Calculated surface energy and mean nearest-neighbour distance for films that contain silver

We calculated the surface energy and mean nearest-neighbour distance of 18 films that contain silver with MACE-MPA-0, using MACE 0.3.16. The results are listed below.

```
crystal            crystal structure    film  surface energy (J/m²)  mean nearest-neighbour distance (Å)
Ti2Ag(001)                    I4/mmm  12.1 Å                   2.51                               2.8713
AgW4(110)                     I4/mmm   4.6 Å                   2.19                               2.5822
Ti4CuAg(110)                  P4/mmm   6.2 Å                   1.60                               2.6972
RhAgO2(11-20)                   R-3m   7.8 Å                   1.09                               2.0364
La2CuAgSi2(11-20)              P-6m2   6.4 Å                   1.07                               2.6276
AlAgO2(11-20)               P6_3/mmc   5.8 Å                   0.97                               1.8897
Cu2Ag3(101)                   P4/nmm   5.6 Å                   0.93                               2.6538
Zn3Ag(11-20)                   P-6m2   4.3 Å                   0.78                               2.5943
SrZrGa2Ag2(100)                 Imm2   4.3 Å                   0.77                               2.8036
LaAgO2(11-20)                   R-3m   5.8 Å                   0.77                               2.1316
Cu2AgSn(010)                  P2_1/m   8.9 Å                   0.68                               2.6807
Li2Ag(11-20)                     R3m   5.9 Å                   0.56                               2.6782
CoAgAs4(11-20)                  R-3m   6.3 Å                   0.38                               2.4425
AgO(101)                    P4_2/mmc   5.6 Å                   0.36                               2.0999
Cu3AgO2(0001)                   R-3m   6.1 Å                   0.29                               1.9256
InAgSe2(110)                   I-42d   8.6 Å                   0.28                               2.5982
NaAgO2(100)                     C2/m   8.4 Å                   0.25                               2.1377
Li2AgBr3(010)                   C2/m  18.0 Å                   0.21                               2.7037
```

The surface energy does not follow the mean nearest-neighbour distance in any clear way here. The surface energy is highest for Ti2Ag(001), at 2.51 J/m², and lowest for Li2AgBr3(010), at 0.21 J/m².